# Table of density of states near the Fermi level, work function and net spin moment per atom for films that contain arsenic

The density of states near the Fermi level, work function and net spin moment per atom of 7 films that contain arsenic were calculated with PBE, using VASP 6.6.1, and are given in the table.

| crystal | crystal structure | film | DOS within 0.2 eV of the Fermi level (states/eV per atom) | work function (eV) | net moment per atom (μB) |
|---|---|---|---|---|---|
| Mn2AlAs(100) | P2_1 | 4.7 Å | 0.584 | 4.311 | 1.487 |
| BaMn2As2(101) | I4/mmm | 11.2 Å | 0.625 | 3.782 | 0.988 |
| Cr2SbAs(11-20) | P-6m2 | 7.6 Å | 0.633 | 4.643 | 1.447 |
| BaCoCuAs2(100) | I-4m2 | 4.1 Å | 0.672 | 4.264 | 0.028 |
| MnCoAs2(100) | Pmn2_1 | 3.4 Å | 0.755 | 4.831 | 0.566 |
| SrFe2As2(100) | I4/mmm | 7.9 Å | 0.766 | 3.834 | 0.708 |
| BaCo2As2(101) | I4/mmm | 3.8 Å | 0.777 | 4.136 | 0.402 |

The largest work function belongs to MnCoAs2(100) (4.831 eV), the smallest work function to BaMn2As2(101) (3.782 eV). Sorting by density of states near the Fermi level gives no clear trend in work function.